Below you will find 19 crystals of four elements, together with their elastic constant C13, elastic constant C44, minimum optical phonon frequency and mean nearest-neighbour distance. These numbers were calculated using UPET 0.3.1 and PET-OMat-S.

```
crystal      structure  C13 (GPa)  C44 (GPa)  min. optical phonon at Γ (cm⁻¹)  mean nearest-neighbour distance (Å)
InCuAgPd          P3m1      85.91      37.30                               61                                2.721
MnFe2Pd5Pt2       P4mm      43.15      86.88                               42                                2.672
Mg2ZnTe2S         P3m1      26.46      11.97                               33                                2.607
Zn3HgTe3S         P3m1      27.87      16.64                               22                                2.593
Al3CuPtRh3        P4mm     144.29     104.13                               78                                2.577
ZnTlAsSe           R3m      24.24      18.03                               35                                2.557
Nb2BiAsS4        P-3m1      43.57      13.08                               26                                2.549
Mn2Fe2Ni5Pt       P4mm     146.91     101.05                               56                                2.523
CaZnNiP2         I-4m2      59.00      33.23                               29                                2.516
YCoIrSi2         I-4m2      99.00      99.20                              139                                2.495
In4As2PN         P-42m      47.99      34.61                               58                                2.406
TaNb2CN2          P3m1     155.58     167.58                              129                                2.244
Sr2TiNbO6       P4/mmm      92.11      77.78                               85                                2.151
LaFe2BiO6          R-3      74.65      37.81                               57                                2.067
Zr2HfVO8         I-42m      90.22      15.06                               82                                1.985
Li2NiCuO4        I-4m2      66.60      76.86                              163                                1.959
Li2ZrMoO6           R3      65.41      60.34                              145                                1.952
TaSi2BiO8        I-4m2     126.31      65.31                              107                                1.749
LiFePO4            R-3      41.68       9.04                               94                                1.671
```

Broadly speaking, where the elastic constant C13 is higher, the elastic constant C44 is higher as well. Compared with MnFe2Pd5Pt2, Zr2HfVO8 has the higher elastic constant C13 (90.22 GPa against 43.15 GPa), yet its elastic constant C44 of 15.06 GPa is lower than the 86.88 GPa of MnFe2Pd5Pt2. Although MnFe2Pd5Pt2 and Nb2BiAsS4 are almost level in elastic constant C13 (43.15 GPa against 43.57 GPa), the elastic constant C44 of MnFe2Pd5Pt2 is 86.88 GPa and that of Nb2BiAsS4 is 13.08 GPa.